**Computed minimum optical phonon frequency and mean nearest-neighbour distance for crystals of space group R3 that contain oxygen**

The table lists minimum optical phonon frequency and mean nearest-neighbour distance for 7 crystals of space group R3 that contain oxygen, all computed with LDA in the unnamed plane-wave code.

```
crystal     min. optical phonon at Γ (cm⁻¹)  mean nearest-neighbour distance (Å)
NaLiTaNbO6                           134.05                                 1.96
ScAlGaInO6                           153.44                                 1.95
KNaTaNbO6                             52.07                                 2.06
Al3GaO6                              222.90                                 1.85
ScAlGa2O6                            179.49                                 1.91
NaTaNbCuO6                            80.47                                 1.97
YAl3O6                               166.21                                 1.89
```

The minimum optical phonon frequency and the mean nearest-neighbour distance tend to move in opposite directions: higher minimum optical phonon frequency, smaller mean nearest-neighbour distance. One exception is ScAlGa2O6. Its minimum optical phonon frequency is higher than that of YAl3O6 (179.49 cm⁻¹ vs 166.21 cm⁻¹), but its mean nearest-neighbour distance is larger (1.91 Å vs 1.89 Å). The mean nearest-neighbour distance ranges from 1.85 Å for Al3GaO6 to 2.06 Å for KNaTaNbO6.